Ionisation energy and minimum direct gap of films with (110) faces

The table lists the ionisation energy and minimum direct gap of 12 films with (110) faces, calculated with r2SCAN in GPAW. The geometries used here come from an earlier relaxation with PBE.

\begin{tabular}{lrrrr}
\hline
crystal & crystal structure & film & ionisation energy (eV) & minimum direct gap (eV) \\
\hline
SiGe(110) & zinc blende & 15.9 Å, H-capped & 4.61 & 1.147 \\
Ga5Sb2As3(110) & – & 10 Å, Sb at the surface & 4.72 & 0.957 \\
Si(110) & Ia-3 & 7.1 Å, H-capped & 4.83 & 1.326 \\
ZrGeTe4(110) & Cmc2\_1 & 7.7 Å & 4.90 & 0.529 \\
CsI(110) & CsCl type & 9.9 Å & 5.15 & 3.981 \\
GaCuTe2(110) & I-42d & 4.3 Å & 5.16 & 1.558 \\
InAs(110) & zinc blende & 8.7 Å & 5.17 & 1.071 \\
SiC(110) & zinc blende & 20.1 Å, H-capped & 5.26 & 1.989 \\
CdTe(110) & zinc blende & 11.7 Å & 5.54 & 1.667 \\
AlAs(110) & zinc blende & 8.1 Å & 5.67 & 2.033 \\
SiSe2(110) & I-42d & 12.1 Å & 6.47 & 2.283 \\
NaCl(110) & rock salt & 4.0 Å & 6.89 & 5.309 \\
\hline
\end{tabular}

NaCl(110) has the largest minimum direct gap in the set, 5.309 eV, while ZrGeTe4(110) has the smallest minimum direct gap, 0.529 eV. Most crystals with a higher ionisation energy also show a larger minimum direct gap.

CdTe(110) and CsI(110) are one exception to this tendency: CdTe(110) has the higher ionisation energy (5.54 eV against 5.15 eV), yet its minimum direct gap is smaller (1.667 eV against 3.981 eV). CsI(110) and InAs(110) have nearly the same ionisation energy (5.15 eV and 5.17 eV) but clearly different minimum direct gaps (3.981 eV and 1.071 eV).